My calculations with r2SCAN in VASP gave the band gaps of the 8 crystals that contain scandium shown in the table. All structures were taken from an earlier relaxation with PBE. Unlike the other columns, the mean atomic mass comes from the formula and not from the calculations.

| crystal | band gap (eV) | mean atomic mass (u) |
|---|---|---|
| ScVSn2O6 (P4/mmm) | 0.00 | 42.93 |
| Sc2InBN4 (P2/m) | 0.73 | 33.95 |
| Sc6AlInN8 (Pmmm) | 0.93 | 32.72 |
| YSc2InN4 (Cmmm) | 1.17 | 43.71 |
| YScAl2N4 (Pm) | 2.68 | 30.48 |
| ScAlInN3 (C2/m) | 2.74 | 38.13 |
| LaScAlBiO6 (R3) | 2.79 | 51.58 |
| ScAlO3 (R32) | 4.98 | 23.99 |

I found the largest band gap for ScAlO3, at 4.98 eV, while the smallest belongs to ScVSn2O6, at 0.00 eV. I could not find any clear relation between the mean atomic mass and the band gap in this table. For the 5 crystals that contain aluminium, I got a mean band gap of 2.82 eV, compared with 0.63 eV for all other crystals in the table.